**Crystals of three elements: calculated band gaps**

The table below lists the band gaps of 7 crystals of three elements, calculated with PBEsol0 in VASP. The geometries had been optimized with rev-vdW-DF2 prior to the calculations reported here. The column with the mean atomic mass is derived from the formula and not from any calculation.

| crystal | structure | mean atomic mass (u) | band gap (eV) |
|---|---|---|---|
| GeSnO2 | Cmc2_1 | 55.83 | 2.947 |
| Sc2Ge2S5 | P-3m1 | 43.94 | 1.997 |
| Sc2Ge2Se5 | P-3m1 | 70.00 | 1.808 |
| CdSnO2 | Cmc2_1 | 65.78 | 1.775 |
| Sc2Ge2Te5 | P-3m1 | 97.02 | 1.660 |
| BiSb3S6 | R3m | 76.66 | 1.355 |
| B2SbN | P-6m2 | 39.35 | 0.000 |

Of all entries, GeSnO2 shows the largest band gap and B2SbN the smallest, with values of 2.947 eV and 0.000 eV. Knowing the band gap of a crystal in this table gives no clear indication of its mean atomic mass. The series Sc2Ge2S5 1.997 eV, Sc2Ge2Se5 1.808 eV, Sc2Ge2Te5 1.660 eV differs in only one element, taken from successive rows of the same group. The band gap falls at each step.